# Table of lattice parameter a, basal-plane Drude plasma energy and bulk modulus: crystals of space group I4mm that contain nitrogen

The table below lists the lattice parameter a, basal-plane Drude plasma energy and bulk modulus of 10 crystals of space group I4mm that contain nitrogen. I calculated all values with PBEsol in the unnamed code.

```
crystal    a (Å)  basal-plane Drude plasma energy (eV)  bulk modulus (GPa)
ZrHfAlN3  3.1188                                  6.60                 261
ZrHfTiN3  3.1414                                  8.01                 273
HfTi2CN2  3.0696                                  6.53                 274
HfTiNbN3  3.0964                                  8.81                 286
Ti2NbC2N  3.0620                                  6.12                 295
Ti2VC2N   2.9663                                  5.44                 296
Ti2VCN2   2.9588                                  6.39                 300
Ti2MoCN2  3.0070                                  7.59                 304
HfTaNbN3  3.1208                                  9.93                 311
Nb2VCN2   3.0673                                  7.58                 318
```

The basal-plane Drude plasma energy ranges from 5.44 eV for Ti2VC2N up to 9.93 eV for HfTaNbN3. In most cases, the crystal with the higher basal-plane Drude plasma energy also has the larger lattice parameter a.

I note an exception in Ti2MoCN2 and HfTi2CN2: Ti2MoCN2 has the higher basal-plane Drude plasma energy (7.59 eV, against 6.53 eV for HfTi2CN2), while its lattice parameter a of 3.0070 Å is smaller than the 3.0696 Å of HfTi2CN2. The 6 crystals that contain carbon have a mean basal-plane Drude plasma energy of 6.61 eV. For the others the mean is 8.34 eV.